Calculated mean nearest-neighbour distance and minimum direct gap of crystals of space group I4/mmm

Calculated values of the mean nearest-neighbour distance and minimum direct gap are presented for 16 crystals of space group I4/mmm. The calculations were carried out with SIESTA at the LDA level. Unlike the other columns, the mean atomic mass is determined by the formula and not by calculation.

| crystal | mean atomic mass (u) | mean nearest-neighbour distance (Å) | minimum direct gap (eV) |
|---|---|---|---|
| BaO2 | 56.4 | 1.85 | 1.99 |
| Ca2SiO4 | 24.6 | 1.92 | 5.02 |
| Sr2ZrO4 | 47.2 | 2.14 | 3.18 |
| Ca3Ga2Cl2O5 | 34.2 | 2.18 | 3.66 |
| Ba2SnO4 | 65.3 | 2.21 | 2.96 |
| Ba2HfO4 | 73.9 | 2.22 | 3.54 |
| Ba3Zr2O7 | 58.9 | 2.24 | 3.17 |
| Cs2MgH2F2 | 47.2 | 2.26 | 3.59 |
| Cd3Br4F2 | 77.2 | 2.39 | 1.82 |
| Ba2ZrS4 | 70.6 | 2.64 | 0.45 |
| Ba3SeO2 | 87.2 | 2.68 | 1.72 |
| Ba3SO2 | 79.3 | 2.69 | 1.69 |
| CdPb4Se5 | 133.6 | 2.89 | 0.52 |
| Ca4PI5 | 82.6 | 2.92 | 1.87 |
| Ca4AsI5 | 87.0 | 2.95 | 1.87 |
| Ca4BiI5 | 100.4 | 3.06 | 1.63 |

The largest minimum direct gap in the table belongs to Ca2SiO4 (5.02 eV), and the smallest to Ba2ZrS4 (0.45 eV). On the whole, the data show an inverse tendency, with a lower mean atomic mass mostly found alongside a larger minimum direct gap. Comparing Ca4AsI5 with Ba2ZrS4 illustrates a departure from the trend. With a minimum direct gap of 1.87 eV against 0.45 eV, Ca4AsI5 might be expected to follow the pattern, yet its mean atomic mass of 87.0 u is higher than the 70.6 u found for Ba2ZrS4. A further exception is found for Ba2HfO4 and BaO2: Ba2HfO4 has the larger minimum direct gap of the two (3.54 eV against 1.99 eV), yet its mean atomic mass (73.9 u) is higher than that of BaO2 (56.4 u). The mean minimum direct gap is 2.99 eV for the 9 crystals that contain oxygen and 1.68 eV for all others.